## Electronic permittivity and density calculated for crystals that contain phosphorus

The table below lists the electronic permittivity and density of 10 crystals that contain phosphorus, all calculated with PBEsol in VASP.

```
crystal             electronic relative permittivity  density (g/cm³)
AlBPN (I2_12_12_1)                            11.211            3.078
Mg3AsP (P3m1)                                 10.110            2.954
Al2GaAs2P (Imm2)                              10.103            3.836
Al2BAsP2 (Imm2)                                9.976            3.091
Al2InAsP2 (P3m1)                               9.568            3.707
Al5GaAs3P3 (P3m1)                              9.362            3.343
Ag6AsPS6 (R3)                                  9.244            5.522
Sc2AsPO8 (I-4m2)                               4.022            4.054
Mg3P2O8 (R-3m)                                 3.028            3.470
CsSbP2O8 (P-3)                                 2.826            3.931
```

Of the crystals in the table, AlBPN had the highest electronic permittivity, at 11.211, and CsSbP2O8 the lowest electronic permittivity, at 2.826. Crystals with a higher electronic permittivity mostly had a lower density. Against this tendency, Al2GaAs2P had a higher electronic permittivity than Al5GaAs3P3 (10.103 against 9.362) but a density that was higher (3.836 g/cm³ against 3.343 g/cm³). With an electronic permittivity of 9.362 for Al5GaAs3P3 and 9.244 for Ag6AsPS6, the two crystals were close in electronic permittivity, yet their density came out clearly apart, at 3.343 g/cm³ and 5.522 g/cm³.